## Crystals of space group Pm-3m that contain carbon: lattice parameter a, maximum zone-centre phonon frequency without LO shift, formation energy and longitudinal speed of sound

For 8 crystals of space group Pm-3m that contain carbon, we calculated lattice parameter a, maximum zone-centre phonon frequency without LO shift, formation energy and longitudinal speed of sound with HSE06 in the unnamed code. The results are in the table. Calculations like these cannot tell whether each crystal can be made. Some of them exist only on paper.

```
crystal   a (Å)  max. phonon at Γ, no LO shift (cm⁻¹)  formation energy (eV/atom)  longitudinal speed of sound (km/s)
NbV3C4     4.22                                   764                       -0.51                               10.14
HfTi3CN3   4.32                                   622                       -1.63                                8.50
HfNb3CN3   4.43                                   575                       -1.14                                7.54
ZrV3C4     4.28                                   831                       -0.47                                9.67
TaV3C4     4.22                                   791                       -0.54                                8.96
Zr3HfCN3   4.58                                   562                       -1.66                                7.73
HfV3C4     4.26                                   837                       -0.51                                8.56
HfTa3CN3   4.43                                   602                       -1.08                                6.18
```

NbV3C4 has the highest longitudinal speed of sound, at 10.14 km/s. HfTa3CN3 has the lowest longitudinal speed of sound, at 6.18 km/s. In most cases, the crystal with the larger lattice parameter a has the lower longitudinal speed of sound. Zr3HfCN3 and HfTa3CN3 break the trend. With 4.58 Å, the lattice parameter a of Zr3HfCN3 is larger than the 4.43 Å of HfTa3CN3. The longitudinal speed of sound of Zr3HfCN3 is higher, though: 7.73 km/s against 6.18 km/s. Of the crystals, 5 contain hafnium. Their mean longitudinal speed of sound is 7.70 km/s, against 9.59 km/s for the others.